### Aluminium-doped crystals: substitution energy and density of states near the Fermi level

This table contains the substitution energy and density of states near the Fermi level of 11 aluminium-doped crystals. All values were obtained from calculations with r2SCAN in GPAW.

| crystal | crystal structure | defect | substitution energy (eV) | DOS within 0.4 eV of the Fermi level (states/eV per atom) |
|---|---|---|---|---|
| Ti4Co7Ge6 | Im-3m | Al-doped, cell of 34 atoms | -0.1 | 0.67 |
| Rh2Bi | antifluorite | Al-doped, cell of 24 atoms | -1.1 | 0.62 |
| CaHg | CsCl type | Al-doped, cell of 32 atoms | 0.8 | 0.56 |
| GeSb2Te4 | R-3m | Al-doped, cell of 28 atoms | -1.1 | 0.40 |
| Ca3Rh4Sn13 | Pm-3n | Al-doped, cell of 40 atoms | 0.3 | 0.37 |
| Zr3TiSi4 | Pm | Al-doped, cell of 32 atoms | 0.7 | 0.33 |
| Ga2InAu2 | P6_3/mmc | Al-doped, cell of 30 atoms | 0.0 | 0.30 |
| CdSnB4 | Pmmm | Al-doped, cell of 24 atoms | -0.6 | 0.25 |
| WSi2 | I4/mmm | Al-doped, cell of 27 atoms | 3.4 | 0.16 |
| SiSn2 | Imma | Al-doped, cell of 30 atoms | 0.1 | 0.13 |
| SiSnC2 | R3m | Al-doped, cell of 28 atoms | -1.8 | 0.10 |

For the crystals considered here, the density of states near the Fermi level and the substitution energy vary largely independently of each other. Energies are reported for neutral defects, the atoms being exchanged with the pure elements.